VASP 6.6.1 calculations at the r2SCAN level gave the ionisation energy and band gap of 11 films that contain caesium shown in the table. Structural relaxation had been carried out beforehand with PBE.

```
crystal	crystal structure	film	ionisation energy (eV)	band gap (eV)
CsClO3(100)	Pmn2_1	9.8 Å	6.535	5.785
CsMgICl2(11-20)	–	7 Å, I at the surface	6.250	4.199
Cs2SnI6(111)	Fm-3m	13.9 Å	6.001	0.710
Cs2RbTlI4(11-20)	–	11 Å, Tl at the surface	5.588	3.938
CsRbF2(11-20)	R-3m	8.4 Å	5.506	5.119
CsRbI2(11-20)	–	11 Å, Rb at the surface	5.470	4.087
CsRb2I3(110)	–	10 Å, Rb at the surface	5.310	3.703
CsH(110)	CsCl type	13.6 Å	2.972	2.608
Cs2O(11-20)	R-3m	4.3 Å	1.964	1.028
CsLaNF(11-20)	R3m	7.7 Å	1.884	1.020
CsRbO(11-20)	–	8 Å, Rb at the surface	1.676	0.579
```

The band gap is largest for CsClO3(100) (5.785 eV) and smallest for CsRbO(11-20) (0.579 eV). There is a tendency for the band gap to be larger in crystals whose ionisation energy is higher. The trend is broken by Cs2SnI6(111) and CsRb2I3(110). With 6.001 eV, Cs2SnI6(111) has a higher ionisation energy than CsRb2I3(110) with 5.310 eV, but the band gap of Cs2SnI6(111) (0.710 eV) is smaller than that of CsRb2I3(110) (3.703 eV).